## Calculated density and lattice parameter c for crystals of the CdI2 type

The table lists density and lattice parameter c for 7 crystals of the CdI2 type. All values were calculated with vdW-DF-cx in SIESTA.

```
crystal,density (g/cm³),c (Å)
HfTe2,8.050,6.675
HfSe2,7.663,6.076
HfS2,6.146,5.833
NiI2,6.016,6.440
GeSe2,5.644,5.852
TiSe2,5.270,5.990
SnCl2,3.674,5.534
```

The density and the lattice parameter c mostly rise together. Where the density is higher, the lattice parameter c is usually larger too. Compare HfS2 with TiSe2. The density is 6.146 g/cm³ for HfS2 and 5.270 g/cm³ for TiSe2, so it is higher for HfS2. The lattice parameter c is 5.833 Å for HfS2 and 5.990 Å for TiSe2, which is smaller for HfS2. Going down the group in the series HfS2 6.146 g/cm³, HfSe2 7.663 g/cm³, HfTe2 8.050 g/cm³, the density increases at every step.